## Computed maximum shift of a host atom and defect formation energy of selected point defects in crystals that contain carbon

This table contains 8 point defects in crystals that contain carbon together with their maximum shift of a host atom and defect formation energy, each calculated with PET-OMAD-S as implemented in UPET 0.3.1.

```
crystal,crystal structure,defect,max. shift of a host atom (Å),defect formation energy (eV)
WMoC2,Pmm2,"W vacancy, cell of 31 atoms",0.089,5.224
HfTiCN,P4/mmm,"Ti vacancy, cell of 31 atoms",0.149,4.850
Hf5CN4,R-3m,"B interstitial, cell of 31 atoms",1.433,4.380
Zr3CN,R3c,"N vacancy, cell of 29 atoms",0.093,4.145
Ti4CN,Cmmm,"Ti vacancy (next to 1 C and 2 N), cell of 23 atoms",0.128,4.017
Zr2Hf4C3N3,Cm,"N vacancy (site 3 of 3), cell of 23 atoms",0.044,3.782
SiC,R3m,"C vacancy (site 5 of 5), cell of 39 atoms",0.080,3.207
Zr2TaC,P6_3/mmc,"C vacancy, cell of 31 atoms",0.043,2.050
```

In general, the defect formation energy is higher where the maximum shift of a host atom is larger. The B interstitial in Hf5CN4 and the W vacancy in WMoC2 do not follow this trend. The B interstitial in Hf5CN4 has the larger maximum shift of a host atom (1.433 Å against 0.089 Å), but its defect formation energy is lower (4.380 eV against 5.224 eV).